### Notes on point defects in crystals that contain hafnium: defect formation energy and maximum shift of a host atom

Below are 11 point defects in crystals that contain hafnium. For each, the defect formation energy and maximum shift of a host atom were calculated with PET-OMat-S, using UPET 0.3.1.

| crystal | crystal structure | defect | defect formation energy (eV) | max. shift of a host atom (Å) |
|---|---|---|---|---|
| Zr3HfO8 | P1 | Zr vacancy (site 3 of 3), cell of 35 atoms | 16.2 | 0.618 |
| SrHfN2 | R-3m | Sr interstitial, cell of 29 atoms | 8.4 | 0.536 |
| HfPdSi | Pnma | Si interstitial, cell of 25 atoms | 3.9 | 0.428 |
| HfSiO4 | I4_1/amd | Si-on-Hf antisite, cell of 36 atoms | 7.0 | 0.326 |
| HfTi2CN2 | Imm2 | C vacancy, cell of 29 atoms | 1.5 | 0.149 |
| HfN | rock salt | H interstitial, cell of 33 atoms | 1.4 | 0.142 |
| Hf3TiNbC5 | R3m | Hf vacancy (site 3 of 3), cell of 29 atoms | 8.6 | 0.140 |
| HfAgGe | I4/mmm | Ag-on-Ge antisite, cell of 30 atoms | 1.5 | 0.114 |
| HfNiGe | half-Heusler | Ni interstitial, cell of 25 atoms | 0.7 | 0.079 |
| HfWN2 | P-6m2 | Hf-on-W antisite, cell of 36 atoms | −2.9 | 0.053 |
| Hf | fcc | C interstitial, cell of 28 atoms | −2.2 | 0.052 |

Among these crystals, the maximum shift of a host atom of the Zr vacancy in Zr3HfO8 is largest, namely 0.618 Å. That of the C interstitial in Hf is smallest, namely 0.052 Å. On the whole, the defect formation energy is higher where the maximum shift of a host atom is larger. This is a tendency, not a law. Compare the Si interstitial in HfPdSi and the Hf vacancy in Hf3TiNbC5. The maximum shift of a host atom of the Si interstitial in HfPdSi is larger, at 0.428 Å against 0.140 Å. Yet its defect formation energy is lower: 3.9 eV against 8.6 eV. Each defect is neutral. Its energy is stated for atoms exchanged with the pure elements.